The table below lists the calculated density and longitudinal speed of sound of 8 crystals of space group P-42m, obtained with PBE in GPAW 26.7.0.

| crystal | density (g/cm³) | longitudinal speed of sound (km/s) |
|---|---|---|
| ZnCdHg2S4 | 5.90 | 3.724 |
| Y4P2Se2S | 3.59 | 3.840 |
| Zn2CdHgS4 | 5.14 | 4.223 |
| AlGaIn2As4 | 4.92 | 4.442 |
| Si2Ge5C | 4.53 | 5.870 |
| SiGe5C2 | 5.00 | 6.103 |
| Al4SbAsP2 | 3.22 | 6.133 |
| Si6GeSn | 3.31 | 6.615 |

Among these crystals, ZnCdHg2S4 has the highest density at 5.90 g/cm³, while Al4SbAsP2 has the lowest at 3.22 g/cm³. The longitudinal speed of sound and the density tend to run counter to each other, with a higher longitudinal speed of sound generally accompanied by a lower density. Not every crystal follows this pattern. Compare SiGe5C2 and Y4P2Se2S, whose longitudinal speed of sound values are 6.103 km/s and 3.840 km/s, respectively. Although the longitudinal speed of sound of SiGe5C2 is higher, its density (5.00 g/cm³) is higher than that of Y4P2Se2S (3.59 g/cm³). Compare SiGe5C2 (longitudinal speed of sound 6.103 km/s, density 5.00 g/cm³) with Al4SbAsP2 (longitudinal speed of sound 6.133 km/s, density 3.22 g/cm³): nearly equal in longitudinal speed of sound, yet clearly apart in density.